# Calculated mean nearest-neighbour distance and minimum direct gap of films that contain bromine

I ran PBE calculations in the unnamed plane-wave code for 8 films that contain bromine, and the table below gives the mean nearest-neighbour distance and minimum direct gap that came out of them.

| crystal | crystal structure | film | mean nearest-neighbour distance (Å) | minimum direct gap (eV) |
|---|---|---|---|---|
| CaBr2(001) | – | 11 Å, Ca at the surface | 2.84 | 4.2 |
| Cs5Br2Cl3(110) | – | 14 Å, Br at the surface | 3.52 | 4.0 |
| Cs2BrCl(10-10) | R-3m | 7.4 Å | 3.40 | 3.6 |
| Li3AgBrCl3(100) | I4mm | 12.9 Å | 2.48 | 3.3 |
| Ca3Pb2Br10(001) | – | 11 Å, Pb at the surface | 2.87 | 3.2 |
| BiSb2I2Br(100) | P2_1 | 8.7 Å | 2.84 | 1.2 |
| CsAuBr3(100) | I4/mmm | 11.9 Å | 2.75 | 0.9 |
| Cs4PBr(11-20) | R-3m | 6.2 Å | 3.41 | 0.2 |

As far as this table goes, the mean nearest-neighbour distance shows no clear dependence on the minimum direct gap. The 3 crystals that contain chlorine have a mean minimum direct gap of 3.6 eV, while the others average 1.9 eV.